For 9 crystals of space group R3m that contain sulfur, we calculate the band gap, density and mean nearest-neighbour distance with PBE, running the calculations in the unnamed plane-wave code, and collect the results in the table below.

```
crystal     band gap (eV)  density (g/cm³)  mean nearest-neighbour distance (Å)
Hg2Pb2SeS3           0.50              6.4                               2.6947
Hg5Te2S3             0.00              7.3                               2.6413
In4CdAs4S            0.00              5.2                               2.6330
Cd5Te2S3             0.00              5.1                               2.6213
ZrHf2SnS8            0.00              5.3                               2.6204
HfSeS                0.34              6.4                               2.5996
Mg2Hg2SeS3           0.61              5.0                               2.5157
SrNb3S6              0.00              4.7                               2.5121
Zn5Te2S3             0.25              4.7                               2.4143
```

Where the density is higher, the mean nearest-neighbour distance tends to be larger too. The trend does not hold for HfSeS and In4CdAs4S. The density of HfSeS (6.4 g/cm³) exceeds that of In4CdAs4S (5.2 g/cm³), while the mean nearest-neighbour distance of HfSeS (2.5996 Å) is smaller than the 2.6330 Å of In4CdAs4S. The density climbs steadily down the group, as the series Zn5Te2S3 4.7 g/cm³, Cd5Te2S3 5.1 g/cm³, Hg5Te2S3 7.3 g/cm³ shows. The mean density reaches 6.2 g/cm³ in the 3 crystals that contain mercury and 5.2 g/cm³ in the remaining crystals.